Table: density of states near the Fermi level and Fermi velocity of crystals of space group Pmm2

For 11 crystals of space group Pmm2, the table lists density of states near the Fermi level and Fermi velocity. These are calculated values, obtained with r2SCAN in VASP 6.6.1. These calculations start from structures relaxed earlier with PBE.

```json
[
  {"crystal": "ZnCdFeNi", "DOS within 0.2 eV of the Fermi level (states/eV per atom)": 0.52, "mean Fermi velocity (×10⁵ m/s)": 4.20},
  {"crystal": "AlSbAsP", "DOS within 0.2 eV of the Fermi level (states/eV per atom)": 0.23, "mean Fermi velocity (×10⁵ m/s)": 5.96},
  {"crystal": "FeCo3", "DOS within 0.2 eV of the Fermi level (states/eV per atom)": 1.08, "mean Fermi velocity (×10⁵ m/s)": 2.42},
  {"crystal": "AlBSbP", "DOS within 0.2 eV of the Fermi level (states/eV per atom)": 0.25, "mean Fermi velocity (×10⁵ m/s)": 5.35},
  {"crystal": "CoNiPt2", "DOS within 0.2 eV of the Fermi level (states/eV per atom)": 0.91, "mean Fermi velocity (×10⁵ m/s)": 3.43},
  {"crystal": "NiCu2Ir", "DOS within 0.2 eV of the Fermi level (states/eV per atom)": 1.12, "mean Fermi velocity (×10⁵ m/s)": 2.55},
  {"crystal": "SiGe2C", "DOS within 0.2 eV of the Fermi level (states/eV per atom)": 0.21, "mean Fermi velocity (×10⁵ m/s)": 9.47},
  {"crystal": "TiVCu2", "DOS within 0.2 eV of the Fermi level (states/eV per atom)": 0.76, "mean Fermi velocity (×10⁵ m/s)": 3.36},
  {"crystal": "Na3Sb", "DOS within 0.2 eV of the Fermi level (states/eV per atom)": 0.25, "mean Fermi velocity (×10⁵ m/s)": 6.92},
  {"crystal": "Zr2TeN", "DOS within 0.2 eV of the Fermi level (states/eV per atom)": 0.53, "mean Fermi velocity (×10⁵ m/s)": 3.07},
  {"crystal": "MnFe2Au", "DOS within 0.2 eV of the Fermi level (states/eV per atom)": 0.54, "mean Fermi velocity (×10⁵ m/s)": 4.70}
]
```

NiCu2Ir has the highest density of states near the Fermi level in the table, at 1.12 states/eV per atom, and SiGe2C the lowest, at 0.21 states/eV per atom. The table suggests that the density of states near the Fermi level tends to be lower in crystals whose Fermi velocity is higher, at least as a rule.

CoNiPt2 goes against this: its Fermi velocity is higher than that of Zr2TeN (3.43 ×10⁵ m/s against 3.07 ×10⁵ m/s), yet its density of states near the Fermi level is higher (0.91 states/eV per atom against 0.53 states/eV per atom). The 3 crystals that contain antimony have a mean density of states near the Fermi level of 0.24 states/eV per atom, compared with 0.71 states/eV per atom for the rest.